# Computed volume per atom, density of states at the Fermi level and formation energy for crystals of space group P3m1 that contain sulfur

We ran rVV10 calculations in VASP 6.6.1 for 7 crystals of space group P3m1 that contain sulfur. The table shows the resulting volume per atom, density of states at the Fermi level and formation energy.

| crystal | volume per atom (Å³) | DOS at the Fermi level (states/eV per atom) | formation energy (eV/atom) |
|---|---|---|---|
| Re2SeS3 | 19.061 | 0.881 | -0.27 |
| NbWTe2S2 | 23.355 | 0.863 | -0.53 |
| ReWTe2S2 | 22.330 | 0.635 | -0.17 |
| ZrWTe2S2 | 24.613 | 0.429 | -0.68 |
| ReSnSeS3 | 22.101 | 0.402 | -0.24 |
| WSnSeS3 | 22.116 | 0.372 | -0.37 |
| VWTe2S2 | 22.334 | 0.315 | -0.47 |

Where the volume per atom is larger, the formation energy is usually lower. ReWTe2S2 and Re2SeS3 break the trend. With 22.330 Å³, the volume per atom of ReWTe2S2 is larger than the 19.061 Å³ of Re2SeS3. The formation energy of ReWTe2S2 is higher, though: -0.17 eV/atom against -0.27 eV/atom. For the 3 crystals that contain rhenium, the formation energy averages -0.23 eV/atom. The remaining crystals average -0.51 eV/atom.

Some of these crystals exist only on paper. The calculations do not show whether they can all be made.